**Vanadium-doped crystals: calculated maximum atomic spin moment, distance to the site's neighbours and density of states near the Fermi level**

The maximum atomic spin moment, distance to the site's neighbours and density of states near the Fermi level of 8 vanadium-doped crystals are tabulated below. I obtained them from calculations with PBE, carried out in the unnamed code.

```
crystal     crystal structure                            defect  max. spin moment of an atom (μB)  mean distance to neighbours (Å)  DOS within 0.4 eV of the Fermi level (states/eV per atom)
Si3Ge4Sn2C               Imm2         V-doped, cell of 30 atoms                               1.6                           2.4350                                                       0.23
ZrHfCrN3                 P3m1         V-doped, cell of 36 atoms                               2.0                           2.1634                                                       0.32
ZrTi2N3                I4/mmm         V-doped, cell of 30 atoms                               0.7                           2.1914                                                       0.43
ZrTi3N4                  Cmmm         V-doped, cell of 32 atoms                               0.7                           2.1534                                                       0.43
TaWSe4                      –  V-doped, sheet, cell of 36 atoms                               0.6                           2.5191                                                       0.46
In                        hcp         V-doped, cell of 36 atoms                               3.0                           3.2607                                                       0.54
CdSnTe3                   R3m         V-doped, cell of 35 atoms                               1.6                           2.7528                                                       0.60
Zr2CrB2                P4/mbm         V-doped, cell of 30 atoms                               0.7                           2.5263                                                       0.66
```

V-doped In has the largest distance to the site's neighbours in the table, at 3.2607 Å, and V-doped ZrTi3N4 the smallest distance to the site's neighbours, at 2.1534 Å. Distance to the site's neighbours and density of states near the Fermi level broadly move together. Most crystals with a larger distance to the site's neighbours also have a higher density of states near the Fermi level. An example against the trend: V-doped Si3Ge4Sn2C has a larger distance to the site's neighbours than V-doped ZrTi3N4, 2.4350 Å compared with 2.1534 Å, and still a lower density of states near the Fermi level, 0.23 states/eV per atom compared with 0.43 states/eV per atom. I split the table into the 3 crystals that contain nitrogen and the remainder. The mean distance to the site's neighbours is 2.1694 Å in the first group and 2.6988 Å in the second. I compared V-doped TaWSe4 and V-doped Zr2CrB2: the distance to the site's neighbours is 2.5191 Å for V-doped TaWSe4 and 2.5263 Å for V-doped Zr2CrB2, nearly equal, while the density of states near the Fermi level is 0.46 states/eV per atom for V-doped TaWSe4 and 0.66 states/eV per atom for V-doped Zr2CrB2.